Results for crystals of three elements: shear modulus, elastic constant C13 and bulk modulus

Calculations with PET-OMAD-S+D3(BJ) in UPET provided the shear modulus, elastic constant C13 and bulk modulus of the 16 crystals of three elements collected in the following table.

```
crystal            shear modulus (GPa)  C13 (GPa)  bulk modulus (GPa)
LuInN2 (I4_1/amd)                  122      142.7              188.67
ScInN2 (I4_1/amd)                  117      130.6              191.73
ZnGeN2 (R-3m)                      117       78.8              218.03
YInN2 (R-3m)                        94       94.6              171.67
Zr2SiN4 (I-42d)                     80      131.4              185.72
Ga5In3N8 (P3m1)                     72       95.9              162.34
GaB5N6 (P-62m)                      67        2.2              128.29
Hf3Si3N8 (P-6)                      43       73.6              136.56
AlB5P6 (P-6m2)                      41       -2.7               69.58
Al3SbP2 (P3m1)                      33       42.0               72.95
GaInAs2 (P-4m2)                     29       50.7               63.15
In2AsP (P3m1)                       27       38.0               64.08
ZnGeSb2 (I-42d)                     25       44.5               55.06
BiSb3Se6 (R3m)                      23       37.8               48.42
ZnHgSe2 (P3m1)                      18       43.9               59.65
InCuTe2 (I-42d)                     18       47.9               54.62
```

The table shows a tendency for the bulk modulus to increase along with the elastic constant C13, such that crystals with a higher elastic constant C13 mostly have a higher bulk modulus. A counterexample is provided by InCuTe2 and GaB5N6. With an elastic constant C13 of 47.9 GPa, InCuTe2 exceeds the 2.2 GPa of GaB5N6 in this respect, yet its bulk modulus is lower: 54.62 GPa, as opposed to 128.29 GPa for GaB5N6. A further exception is found for ZnGeSb2 and AlB5P6: ZnGeSb2 has the higher elastic constant C13 of the two (44.5 GPa against -2.7 GPa), yet its bulk modulus of 55.06 GPa is lower than that of AlB5P6 (69.58 GPa).